The defect formation energy, maximum shift of a host atom and outward shift of the neighbours of point defects in crystals that contain scandium

For 12 point defects in crystals that contain scandium, we collect here the defect formation energy, maximum shift of a host atom and outward shift of the neighbours as calculated with PBE using VASP.

```
crystal        crystal structure                                                               defect  defect formation energy (eV)  max. shift of a host atom (Å)  mean outward shift of neighbours (Å)
LaScAl2O6                   Imm2                                         Sc vacancy, cell of 39 atoms                          11.3                          0.354                                  0.27
ScVB4                       Pmmm                            B vacancy (site 2 of 2), cell of 23 atoms                           3.0                          0.180                                  0.12
Y3Sc2AlN6                   P3m1                            N vacancy (site 5 of 6), cell of 35 atoms                           3.2                          0.125                                  0.10
YSc2InN4                   I-4m2                                          Y vacancy, cell of 31 atoms                           8.6                          0.124                                  0.08
ScN                       I4/mmm   N vacancy, −3% biaxial strain in the (001) plane, cell of 31 atoms                           3.3                          0.086                                  0.06
ScGaN2                      R-3m  N vacancy, +1% biaxial strain in the (0001) plane, cell of 27 atoms                           3.1                          0.066                                  0.05
ScInN2                      R-3m                                          N vacancy, cell of 27 atoms                           2.6                          0.130                                  0.02
ScTaO4                    I4_1md                  O vacancy (next to 2 Sc and 1 Ta), cell of 35 atoms                           6.6                          0.112                                  0.01
ScBi2SbTe4Se2                  –          Te vacancy (next to 1 Sb and 2 Sc), sheet, cell of 19 atoms                           2.1                          0.412                                 -0.05
Sc2AlN3                   I4/mmm                                  Al-on-Sc antisite, cell of 30 atoms                           1.6                          0.082                                 -0.07
Sc2Te2Se                   P-6m2                                  Se-on-Te antisite, cell of 35 atoms                          -0.5                          0.484                                 -0.13
ScAlSb2                      R3m          Al-on-Sb antisite (next to 3 Al and 1 Sc), cell of 28 atoms                           2.4                          0.549                                 -0.15
```

Among these crystals, the Sc vacancy in LaScAl2O6 has the largest outward shift of the neighbours at 0.27 Å, while the Al-on-Sb antisite in ScAlSb2 has the smallest at -0.15 Å. Broadly, crystals with a higher defect formation energy also tend to have a larger outward shift of the neighbours. The O vacancy in ScTaO4 does not fit this tendency: its defect formation energy is higher than that of the B vacancy in ScVB4 (6.6 eV against 3.0 eV), yet its outward shift of the neighbours is smaller (0.01 Å against 0.12 Å). Each defect is treated as neutral, and its energy is for atoms exchanged with the pure elements.